Here we look at 17 point defects in crystals that contain iridium. Their density of states near the Fermi level and defect formation energy, given in the table, come from calculations with PBEsol carried out in VASP 6.6.1.

```
crystal      crystal structure                                                                      defect  DOS within 0.4 eV of the Fermi level (states/eV per atom)  defect formation energy (eV)
AlIr                 CsCl type                                         Ir-on-Al antisite, cell of 32 atoms                                                      0.362                           5.8
IrRu3O8                   C2/m                                   O vacancy (site 3 of 3), cell of 23 atoms                                                      0.603                           3.9
ThIrSi3                   I4mm  Si-on-Ir antisite, −2% biaxial strain in the (001) plane, cell of 25 atoms                                                      0.465                           3.8
RhIrO4                    Cmmm                         O vacancy (next to 2 Ir and 1 Rh), cell of 23 atoms                                                      0.478                           3.3
Ir2RuSi6                 P-3m1                                                Ir vacancy, cell of 35 atoms                                                      0.353                           2.5
Hf2Ti5IrSi8                 Pm                                  Ti vacancy (site 4 of 5), cell of 31 atoms                                                      0.450                           2.4
Nb3Ir                    Pm-3n                                         Ir-on-Nb antisite, cell of 32 atoms                                                      0.788                           1.7
LiBeCuIr                 F-43m                                         Be-on-Ir antisite, cell of 32 atoms                                                      0.255                           1.0
Al3CuIrMo3                P3m1     Cu-on-Al antisite (next to 3 Al, 3 Cu, 1 Ir and 4 Mo), cell of 32 atoms                                                      0.586                           0.8
Ir3Mo               Cu3Au type                                            H interstitial, cell of 33 atoms                                                      0.762                           0.7
ScIrAs                   P-62m                                            N interstitial, cell of 28 atoms                                                      0.435                           0.2
Be2AlGaIr4                R-3m                                         Be-on-Ga antisite, cell of 32 atoms                                                      0.399                           0.1
CuIr                      R-3m                                            B interstitial, cell of 33 atoms                                                      0.873                           0.1
Ni3IrSi4                    Pm                           Ir-on-Ni antisite (site 3 of 3), cell of 32 atoms                                                      0.268                          −0.4
Ir3SnO8                   P2/m                           Sn-on-Ir antisite (site 2 of 2), cell of 24 atoms                                                      0.432                          −1.7
IrSnO4                  I4_1md                                         Sn-on-Ir antisite, cell of 24 atoms                                                      0.323                          −2.7
IrWO6                   P4/mmm                                          W-on-Ir antisite, cell of 32 atoms                                                      0.373                          −6.5
```

The density of states near the Fermi level does not follow the defect formation energy in any obvious way here.

Each defect is neutral, and its energy is calculated for atoms exchanged with the pure elements.